## Computed band gap and net spin moment per atom for crystals of space group Immm that contain oxygen

For 10 crystals of space group Immm that contain oxygen, the table gives band gap and net spin moment per atom as calculated with r2SCAN in the unnamed code. The column of mean atomic mass follows from the formula alone.

| crystal | band gap (eV) | mean atomic mass (u) | net moment per atom (μB) |
|---|---|---|---|
| Mg2NiO3 | 3.02 | 25.88 | 0.000 |
| Mg2VO3 | 2.11 | 24.59 | 0.000 |
| BaY2NiO5 | 1.57 | 50.43 | 0.222 |
| HfVSn2O8 | 0.71 | 49.57 | 0.083 |
| Ti3VO8 | 0.28 | 26.88 | 0.083 |
| NbVRu2O8 | 0.00 | 39.50 | 0.329 |
| Ir3WO8 | 0.00 | 74.04 | 0.096 |
| HfV3O8 | 0.00 | 38.28 | 0.250 |
| Lu2WMoO8 | 0.00 | 63.14 | 0.167 |
| BaSrCo6O8 | 0.00 | 44.16 | 0.625 |

A tendency is clear: where the net spin moment per atom is larger, the band gap is mostly smaller. Against the trend, the band gap of BaY2NiO5 (1.57 eV) is larger than that of Ti3VO8 (0.28 eV), even though the net spin moment per atom of BaY2NiO5 is larger, 0.222 μB against 0.083 μB.